Results for crystals of space group Im-3m: Poisson's ratio, shear modulus and mean nearest-neighbour distance

The table below lists the Poisson's ratio, shear modulus and mean nearest-neighbour distance of 12 crystals of space group Im-3m, which I calculated with PBEsol in VASP.

| crystal | Poisson's ratio | shear modulus (GPa) | mean nearest-neighbour distance (Å) |
|---|---|---|---|
| Se3S | 0.43 | 11.80 | 2.7315 |
| Mg4Tl3Ag | 0.43 | 7.16 | 3.0520 |
| Al4NiRh3 | 0.39 | 48.77 | 2.5574 |
| AlGa3Ir4 | 0.38 | 64.01 | 2.6100 |
| Al3InNi4 | 0.32 | 66.47 | 2.5400 |
| Sc4Cu3Ag | 0.32 | 39.69 | 2.8248 |
| Al4Ni3Os | 0.31 | 85.84 | 2.5159 |
| In4Pt | 0.30 | 31.94 | 2.7189 |
| ScTi3Ru4 | 0.29 | 105.28 | 2.6613 |
| CsRb3Cl4 | 0.26 | 11.38 | 3.4151 |
| Sc4Al3Ru | 0.25 | 58.89 | 2.8607 |
| Al4Co3Ru | 0.23 | 132.25 | 2.4843 |

CsRb3Cl4 has the largest mean nearest-neighbour distance in the table, at 3.4151 Å, while the smallest mean nearest-neighbour distance, 2.4843 Å, belongs to Al4Co3Ru. There is a general tendency for the shear modulus to be lower when the mean nearest-neighbour distance is larger. For Sc4Al3Ru and In4Pt, the trend is reversed: Sc4Al3Ru has the larger mean nearest-neighbour distance of the two (2.8607 Å and 2.7189 Å), but the shear modulus of Sc4Al3Ru (58.89 GPa) is higher than that of In4Pt (31.94 GPa).